For 7 films with (111) faces, the table gives minimum direct gap, electron affinity and ionisation energy. Everything in it was computed with HSE06@PBE in GPAW. The atomic positions and cells were relaxed with PBE first, and the calculations here were run on those structures.

| crystal | crystal structure | film | minimum direct gap (eV) | electron affinity (eV) | ionisation energy (eV) |
|---|---|---|---|---|---|
| Tl2SnCl6(111) | Fm-3m | 17.8 Å | 3.836 | 4.51 | 8.3 |
| Si(111) | diamond | 18.9 Å, H-capped | 2.246 | 3.61 | 5.0 |
| PbF2(111) | fluorite | 13.8 Å | 5.771 | 2.20 | 7.9 |
| SrH2(111) | fluorite | 6.8 Å | 4.035 | 1.85 | 5.0 |
| SrF2(111) | fluorite | 6.8 Å | 8.319 | 1.20 | 9.5 |
| CaF2(111) | fluorite | 12.7 Å | 8.888 | 1.19 | 9.9 |
| C(111) | diamond | 14.4 Å, H-capped | 3.323 | 0.71 | 4.0 |

CaF2(111) has the largest minimum direct gap in the table (8.888 eV), and Si(111) has the smallest minimum direct gap (2.246 eV). As a rule, a larger minimum direct gap goes along with a higher ionisation energy in this table, though it doesn't hold for every pair. It doesn't hold for PbF2(111) and Tl2SnCl6(111). With 5.771 eV against 3.836 eV, PbF2(111) has the larger minimum direct gap of the two, yet its ionisation energy (7.9 eV) is lower than that of Tl2SnCl6(111) (8.3 eV). The mean minimum direct gap is 7.659 eV among the 3 crystals that contain fluorine and 3.360 eV among the remaining ones.